**Crystals with the rock-salt structure: computed mean nearest-neighbour distance and Debye temperature**

The table below lists the mean nearest-neighbour distance and Debye temperature of 8 crystals with the rock-salt structure, calculated with PBE+D3(BJ) in VASP 6.6.1.

| crystal | mean nearest-neighbour distance (Å) | elastic Debye temperature (K) |
|---|---|---|
| InN | 2.33 | 496.0 |
| ZnO | 2.15 | 491.4 |
| SrO | 2.58 | 438.3 |
| CdO | 2.37 | 345.9 |
| ZnSe | 2.65 | 309.7 |
| CdS | 2.71 | 308.0 |
| CdSe | 2.83 | 247.4 |
| InSe | 2.92 | 172.5 |

A higher Debye temperature mostly goes together with a smaller mean nearest-neighbour distance in this table. A counterexample is given by InN and ZnO. Although InN has the higher Debye temperature (496.0 K against 491.4 K), a larger mean nearest-neighbour distance is obtained for it (2.33 Å against 2.15 Å). A steady increase in mean nearest-neighbour distance is seen when one element is replaced by the next one down its group: CdO 2.37 Å, CdS 2.71 Å, CdSe 2.83 Å.